Computed density, volume per atom, Fermi velocity and minimum optical phonon frequency for crystals of space group P4/mmm

The table collects the calculated density, volume per atom, Fermi velocity and minimum optical phonon frequency of 15 crystals of space group P4/mmm, obtained with LDA as implemented in GPAW 26.7.0.

```
crystal  density (g/cm³)  volume per atom (Å³)  mean Fermi velocity (×10⁵ m/s)  min. optical phonon at Γ (cm⁻¹)
ZnPt                16.0                  13.5                            11.6                              164
Hg2Pt               15.6                  21.2                            10.3                               51
TaNbC2              11.5                  10.7                             8.8                              187
ZnNi                 9.4                  11.0                             7.6                              231
GaCuS2               5.5                  15.0                             7.3                               75
IrRu                18.2                  13.4                             7.3                              159
NbAlIr2             14.8                  14.2                             6.8                              107
ZrNbC2               7.5                  11.5                             6.7                              226
ZrHfB2               8.8                  13.7                             6.6                              142
Al2CuRu              7.1                  12.7                             6.5                              145
RuW                 16.6                  14.2                             6.3                              148
VGa                  7.6                  13.2                             4.1                              182
CoRuSi2              8.0                  11.2                             4.0                              132
Cd2SeS               6.9                  20.2                             3.9                               44
Ti2AlRu              6.4                  14.5                             2.4                              177
```

The minimum optical phonon frequency is highest for ZnNi (231 cm⁻¹) and lowest for Cd2SeS (44 cm⁻¹). An inverse relation between volume per atom and minimum optical phonon frequency is seen: the crystals with a larger volume per atom mostly show a lower minimum optical phonon frequency. One deviation is seen for Ti2AlRu compared with CoRuSi2: the volume per atom is larger for Ti2AlRu (14.5 Å³) than for CoRuSi2 (11.2 Å³), whereas the minimum optical phonon frequency of Ti2AlRu (177 cm⁻¹) is higher than that of CoRuSi2 (132 cm⁻¹). In the comparison of ZnPt with Al2CuRu, a similar deviation is observed. The larger volume per atom is found for ZnPt, with 13.5 Å³ against 12.7 Å³, while the minimum optical phonon frequency of ZnPt, 164 cm⁻¹, is higher than the 145 cm⁻¹ calculated for Al2CuRu. For ZnNi and CoRuSi2, the volume per atom is almost identical (11.0 Å³ against 11.2 Å³), whereas the minimum optical phonon frequency differs clearly (231 cm⁻¹ against 132 cm⁻¹).